This table collects calculated band gaps for 12 crystals that contain scandium, obtained with HSE06 in VASP. Before these calculations, all structures had been relaxed with PBE. The column for mean atomic mass is derived from the formula alone.

```
crystal        structure  band gap (eV)  mean atomic mass (u)
MgSc3HfIn3O12         C2            4.0                 43.71
KScBr4              Cmmm            3.8                 67.28
Cs3ScI6            Fm-3m            3.7                120.51
ScAl2BN4            P3m1            3.5                 20.72
CuScO2              P3m1            2.9                 35.12
YScIn2N4            Pmm2            2.4                 52.44
ScAlGa2S6             R3            2.3                 40.37
YSc2InN4            Cmmm            1.9                 43.71
ScInN2               R3m            1.8                 46.95
Sc8AlInN10           P-1            1.6                 32.08
ScCuTe2             P3m1            0.9                 90.93
ScAlIn2O4          P-3m1            0.0                 45.70
```

The band gap does not follow the mean atomic mass in any clear way here. Of all entries, MgSc3HfIn3O12 has the largest band gap, 4.0 eV, and ScAlIn2O4 the smallest, 0.0 eV.